# Effective electron mass, minimum direct gap, volume per atom and effective hole mass in a set of crystals of space group I2_12_12_1

The table below lists the effective electron mass, minimum direct gap, volume per atom and effective hole mass of 9 crystals of space group I2_12_12_1, calculated with PBEsol in VASP 6.6.1.

```
crystal   electron mass (mₑ)  minimum direct gap (eV)  volume per atom (Å³)  hole mass (mₑ)
ZnSiAsP                0.349                     1.09                20.002             0.2
MgZnSiO4               0.371                     3.53                11.334             3.0
AlGaAsN                0.139                     1.32                15.799             1.7
LaZrNO2                0.639                     2.41                13.897             1.2
AsNO                   0.490                     2.85                15.075             2.1
AlBAs2                 0.338                     0.77                17.856             0.3
ZnSiSbP                0.141                     0.37                22.649             0.2
TiSeS                  1.319                     1.43                25.514             0.8
NaInTeS                0.202                     1.56                30.532             0.4
```

Of all crystals listed, NaInTeS shows the largest volume per atom (30.532 Å³). At the other end of the range stands MgZnSiO4, with 11.334 Å³. The data suggest an inverse link between volume per atom and effective hole mass, in the sense that a smaller effective hole mass is mostly found together with a larger volume per atom. A counterexample is provided by NaInTeS and ZnSiAsP. The former has the larger volume per atom, 30.532 Å³ as opposed to 20.002 Å³, but the larger effective hole mass, 0.4 mₑ as opposed to 0.2 mₑ. Another case of this kind concerns TiSeS and AlBAs2. The volume per atom of TiSeS, at 25.514 Å³, is larger than the 17.856 Å³ found for AlBAs2. Nevertheless, its effective hole mass is larger, with 0.8 mₑ compared with 0.3 mₑ. Taken as a group, the 3 crystals that contain oxygen have a mean volume per atom of 13.435 Å³, against 22.059 Å³ for the rest of the table.

It should be kept in mind that not every crystal considered here is known to be synthesisable. Some exist only as calculated structures.